# Crystals that contain mercury compared by effective electron masses

Here we compare effective electron masses for 19 crystals that contain mercury. The values come from calculations with SCAN, run in VASP. Each crystal structure was first relaxed with r2SCAN, then used in these calculations. Mean atomic mass needs no calculation. The formula alone gives it.

| crystal | electron mass (mₑ) | mean atomic mass (u) |
|---|---|---|
| HgSiH2O4 (Pmc2_1) | 0.323 | 36.8 |
| Be5HgTe6 (Cm) | 0.322 | 84.3 |
| Al2HgS4 (I-4) | 0.276 | 54.7 |
| HgGeH2O4 (Pmc2_1) | 0.244 | 42.4 |
| HgSnH2O4 (Pmc2_1) | 0.240 | 48.2 |
| Ga2HgS4 (I-4) | 0.207 | 66.9 |
| Mg5HgTe6 (Cm) | 0.196 | 90.6 |
| In2HgS4 (I-4) | 0.181 | 79.8 |
| Zn5HgSe2S4 (Cm) | 0.147 | 67.8 |
| Zn2Cd3HgS6 (Cm) | 0.144 | 71.7 |
| Zn2HgS3 (P3m1) | 0.138 | 71.3 |
| ZnHgS2 (Cm) | 0.103 | 82.5 |
| Zn2CdHgSe2S2 (P3m1) | 0.102 | 83.2 |
| MgZn2HgTe4 (P-4m2) | 0.086 | 108.3 |
| MgZnHgTe3 (Imm2) | 0.081 | 112.2 |
| Zn5HgTe6 (Cm) | 0.074 | 107.8 |
| ZnHgSeS (P3m1) | 0.061 | 94.3 |
| Cd5HgTe6 (Cm) | 0.048 | 127.4 |
| Cd4HgTe4Se (P1) | 0.046 | 124.0 |

At the top of the range is HgSiH2O4, with the largest effective electron mass: 0.323 mₑ. At the bottom is Cd4HgTe4Se, with 0.046 mₑ. Look at mean atomic mass and effective electron mass side by side. A higher mean atomic mass usually comes with a smaller effective electron mass. Be5HgTe6 goes against this. Its mean atomic mass is higher than that of Zn5HgSe2S4, 84.3 u against 67.8 u. Yet its effective electron mass is larger: 0.322 mₑ against 0.147 mₑ. Replace one element by the next one down its group: HgSiH2O4 0.323 mₑ, HgGeH2O4 0.244 mₑ, HgSnH2O4 0.240 mₑ. Each step lowers the effective electron mass. A mean effective electron mass of 0.269 mₑ holds for the 3 crystals that contain oxygen. The remaining crystals average 0.138 mₑ.